**Table of ionisation energy and minimum direct gap for films that contain bismuth**

Calculated values of ionisation energy and minimum direct gap are given below for 14 films that contain bismuth. All were obtained with PBEsol in VASP.

```
crystal              crystal structure                     film  ionisation energy (eV)  minimum direct gap (eV)
La5Bi5Se2O18(001)                    –  10 Å, Se at the surface                    5.67                      0.2
La5Bi5S2O18(001)                     –   10 Å, S at the surface                    5.88                      0.3
AlGaBi2(11-20)                    P3m1                   11.2 Å                    4.38                      0.4
La2BiSb(11-20)                    R-3m                    4.6 Å                    3.94                      0.8
Bi3SbTe5Se(010)                     Cm                    6.5 Å                    4.85                      0.8
CuBiS2(010)                       Pnma                    7.8 Å                    4.91                      1.1
Al2Ga4BiSbP4(11-20)                  –   8 Å, Bi at the surface                    4.82                      1.2
KBiS2(11-20)                         –   10 Å, K at the surface                    4.38                      1.2
Bi2Sb2Te3S3(010)                    Cm                    4.1 Å                    5.03                      1.5
K2BiSbTe4(010)                    C2/m                    4.5 Å                    4.26                      1.5
Ga2In2BiP3(010)                     Cm                    4.1 Å                    5.06                      1.5
Al2BiAs(11-20)                     R3m                    4.2 Å                    5.11                      1.6
Na2BiSbS4(11-20)                     –   8 Å, Sb at the surface                    4.82                      1.9
GaBiO3(11-20)                      R3c                    5.5 Å                    5.20                      2.5
```

No consistent tendency linking the minimum direct gap to the ionisation energy is observed in the table. A mean ionisation energy of 5.58 eV is obtained for the 3 crystals that contain oxygen, compared with 4.69 eV for the rest. The ionisation energy is highest for La5Bi5S2O18(001), with 5.88 eV, and lowest for La2BiSb(11-20), with 3.94 eV.